# Crystals of space group Imm2, computed transverse speed of sound and formation energy

This table holds calculated transverse speed of sound and formation energy for 7 crystals of space group Imm2. The calculations used MACE-MPA-0 as implemented in MACE 0.3.16.

| crystal | transverse speed of sound (km/s) | formation energy (eV/atom) |
|---|---|---|
| ZrHfVN3 | 3.72 | -1.362 |
| Mg2CdSe2S | 2.14 | -1.079 |
| TaVP2 | 3.95 | -0.831 |
| HfTiNb2Si8 | 4.04 | -0.501 |
| AlIn2As2P | 2.47 | -0.333 |
| NiPtMo | 2.98 | -0.254 |
| AlGa2Sb2As | 2.36 | -0.225 |

AlGa2Sb2As has the highest formation energy in the table (-0.225 eV/atom), and ZrHfVN3 has the lowest formation energy (-1.362 eV/atom). The transverse speed of sound and the formation energy show no consistent connection here. Calculations of this kind say nothing about synthesis. Some of the crystals listed exist only on paper.